This table collects calculated band gaps for 9 crystals that contain nitrogen. The calculations were carried out in VASP with MS2. The geometries come from an earlier relaxation with PBEsol. Unlike the other columns, the mean atomic mass comes straight from the formula rather than from the calculations.

| crystal | structure | band gap (eV) | mean atomic mass (u) |
|---|---|---|---|
| AlGa2BN4 | Pm | 2.73 | 29.16 |
| Ge2SiN4 | Pm | 3.18 | 32.77 |
| Al3GaIn2N6 | Cm | 1.65 | 38.70 |
| MoTeN3F3 | Cm | 1.17 | 40.32 |
| ScInN2 | P3m1 | 1.48 | 46.95 |
| Zr3CN | R-3 | 0.00 | 59.94 |
| Zr3Hf3C2N2 | R3 | 0.00 | 86.12 |
| NbW3CN3 | Cm | 0.00 | 87.31 |
| La3InN | Pm-3m | 0.00 | 109.11 |

For the 3 crystals that contain carbon, the average band gap comes to 0.00 eV, against 1.70 eV for the remaining crystals. The data suggest that the mean atomic mass tends to decrease as the band gap increases, even if not every crystal follows this. Ge2SiN4 and AlGa2BN4 are a case where the tendency fails, since Ge2SiN4 has the larger band gap (3.18 eV compared with 2.73 eV) but a mean atomic mass that is higher (32.77 u compared with 29.16 u).